A table of Fermi velocity, density of states near the Fermi level and formation energy for crystals of space group R3m

Below are 12 crystals of space group R3m. For each one the table gives the Fermi velocity, density of states near the Fermi level and formation energy, as calculated with LAK in VASP 6.6.1. These results do not show which of the crystals can be made, and some of them have only ever existed on paper.

```
crystal,mean Fermi velocity (×10⁵ m/s),DOS within 0.2 eV of the Fermi level (states/eV per atom),formation energy (eV/atom)
VWCS,3.0,0.76,-0.314
VWCO,4.0,0.50,-0.750
VWPC,3.7,0.49,-0.235
VWCN,4.6,0.43,-0.344
TaVCN,4.6,0.43,-0.833
ZrMoCN,4.7,0.39,-0.766
ZrNbCN,6.3,0.35,-1.133
ZrTaCN,7.3,0.30,-1.177
TaWCN,6.9,0.30,-0.336
HfTaCN,7.7,0.29,-1.196
TaNbCN,8.0,0.27,-0.834
ZrHfCN,8.7,0.23,-1.502
```

There is a general tendency for the Fermi velocity to be lower in crystals whose density of states near the Fermi level is higher. Exceptions exist. Take VWCO: its density of states near the Fermi level, 0.50 states/eV per atom, is higher than that of VWPC, 0.49 states/eV per atom. Yet its Fermi velocity, 4.0 ×10⁵ m/s, is higher than that of VWPC, 3.7 ×10⁵ m/s. The table spans density of states near the Fermi level values from 0.23 states/eV per atom for ZrHfCN up to 0.76 states/eV per atom for VWCS. On average, the density of states near the Fermi level is 0.33 states/eV per atom for the 9 crystals that contain nitrogen, and 0.58 states/eV per atom for the others.